## Computed ionisation energy and band gap, films that contain phosphorus

The table below lists the ionisation energy and band gap of 13 films that contain phosphorus, which I calculated with LDA in SIESTA. Structure relaxation was done earlier, with PBEsol.

```json
[
  {"crystal": "AlGa2In2P5(11-20)", "crystal structure": "R3m", "film": "7.9 Å", "ionisation energy (eV)": 5.411, "band gap (eV)": 1.23},
  {"crystal": "Al6SbAsP4(010)", "crystal structure": "Cm", "film": "17.9 Å", "ionisation energy (eV)": 5.116, "band gap (eV)": 0.52},
  {"crystal": "Al5As4P(100)", "crystal structure": "I-4m2", "film": "6.0 Å", "ionisation energy (eV)": 5.437, "band gap (eV)": 0.24},
  {"crystal": "PtP2(001)", "crystal structure": "Pa-3", "film": "5.7 Å", "ionisation energy (eV)": 5.652, "band gap (eV)": 0.48},
  {"crystal": "Al3Ga2As3P2(010)", "crystal structure": "Cm", "film": "4.0 Å", "ionisation energy (eV)": 5.659, "band gap (eV)": 1.87},
  {"crystal": "Na2PS3(110)", "crystal structure": "C2/m", "film": "16.7 Å", "ionisation energy (eV)": 4.816, "band gap (eV)": 2.68},
  {"crystal": "InP(110)", "crystal structure": "zinc blende", "film": "8.4 Å", "ionisation energy (eV)": 5.270, "band gap (eV)": 1.27},
  {"crystal": "Al2GaAs2P(11-20)", "crystal structure": "P3m1", "film": "7.9 Å", "ionisation energy (eV)": 5.442, "band gap (eV)": 1.09},
  {"crystal": "GaInP2(11-20)", "crystal structure": "P3m1", "film": "8.0 Å", "ionisation energy (eV)": 5.463, "band gap (eV)": 1.62},
  {"crystal": "NaLi5P2(11-20)", "crystal structure": "P3m1", "film": "10.8 Å", "ionisation energy (eV)": 3.256, "band gap (eV)": 1.13},
  {"crystal": "Al2GaP3(100)", "crystal structure": "I-4m2", "film": "5.8 Å", "ionisation energy (eV)": 5.604, "band gap (eV)": 0.33},
  {"crystal": "Ga2InP3(100)", "crystal structure": "I-4m2", "film": "7.9 Å", "ionisation energy (eV)": 5.240, "band gap (eV)": 1.02},
  {"crystal": "AlGaSbP(11-20)", "crystal structure": "P3m1", "film": "8.2 Å", "ionisation energy (eV)": 5.120, "band gap (eV)": 1.18}
]
```

There is no clear tendency linking band gap and ionisation energy among these entries. The ionisation energy ranges from 3.256 eV for NaLi5P2(11-20) to 5.659 eV for Al3Ga2As3P2(010).